Sheets that contain iodine: energy above the bulk, ionisation energy and layer spacing

The energy above the bulk, ionisation energy and layer spacing were calculated for 7 sheets that contain iodine. The method is r2SCAN+rVV10. The program is VASP.

```json
[
  {"crystal": "PbI2", "form": "3 layers", "energy above the bulk (J/m²)": 0.177, "ionisation energy (eV)": 6.48, "layer spacing (Å)": 7.1095},
  {"crystal": "ZrIN", "form": "2 layers", "energy above the bulk (J/m²)": 0.274, "ionisation energy (eV)": 5.42, "layer spacing (Å)": 10.5630},
  {"crystal": "Mg3ICl5", "form": "2 layers", "energy above the bulk (J/m²)": 0.154, "ionisation energy (eV)": 7.51, "layer spacing (Å)": 6.3632},
  {"crystal": "TlI", "form": "2 layers", "energy above the bulk (J/m²)": 0.369, "ionisation energy (eV)": 5.33, "layer spacing (Å)": 6.4375},
  {"crystal": "CdI2", "form": "4 layers", "energy above the bulk (J/m²)": 0.199, "ionisation energy (eV)": 6.60, "layer spacing (Å)": 6.8874},
  {"crystal": "PbIF", "form": "2 layers", "energy above the bulk (J/m²)": 0.253, "ionisation energy (eV)": 6.71, "layer spacing (Å)": 9.1083},
  {"crystal": "GeI2", "form": "2 layers", "energy above the bulk (J/m²)": 0.216, "ionisation energy (eV)": 5.99, "layer spacing (Å)": 6.9397}
]
```

The energy above the bulk is highest for TlI (0.369 J/m²) and lowest for Mg3ICl5 (0.154 J/m²). Crystals with a higher energy above the bulk mostly have a lower ionisation energy. The tendency does not hold for PbIF and PbI2. The energy above the bulk of PbIF is higher (0.253 J/m², against 0.177 J/m² for PbI2). Its ionisation energy is higher (6.71 eV, against 6.48 eV).